Crystals of four elements: mean nearest-neighbour distance and density

Calculations with EAM in LAMMPS 22 Jul 2025 gave the mean nearest-neighbour distance and density shown here. The table contains 9 crystals of four elements. The mean atomic mass follows directly from the formula of each crystal.

```
crystal	structure	mean nearest-neighbour distance (Å)	density (g/cm³)	mean atomic mass (u)
TaNiWMo	F-43m	2.709	14.1	130
TiAl9Ni2Pt3	R3	2.569	6.6	66
Fe4Co6NiPt	Fmm2	2.489	10.1	69
Fe2CoNi2Pt3	Pmm2	2.539	14.8	109
Fe3Co2Ni6Pt	Pm	2.481	10.3	69
Co2Ni2Pd3Pt	Amm2	2.607	12.0	94
TiCoPtMo	F-43m	2.692	11.0	99
Fe2Co2NiPd	P3m1	2.519	9.1	66
Al2Cu2Ag2Au3	P3m1	2.669	11.3	110
```

The largest value of the mean nearest-neighbour distance is 2.709 Å, for TaNiWMo. The smallest is 2.481 Å, for Fe3Co2Ni6Pt. The mean atomic mass mostly rises with the mean nearest-neighbour distance. Crystals with a larger mean nearest-neighbour distance usually show a higher mean atomic mass. TiAl9Ni2Pt3 and Fe4Co6NiPt go against this tendency. TiAl9Ni2Pt3 has the larger mean nearest-neighbour distance of the two (2.569 Å against 2.489 Å). Yet its mean atomic mass is lower (66 u against 69 u).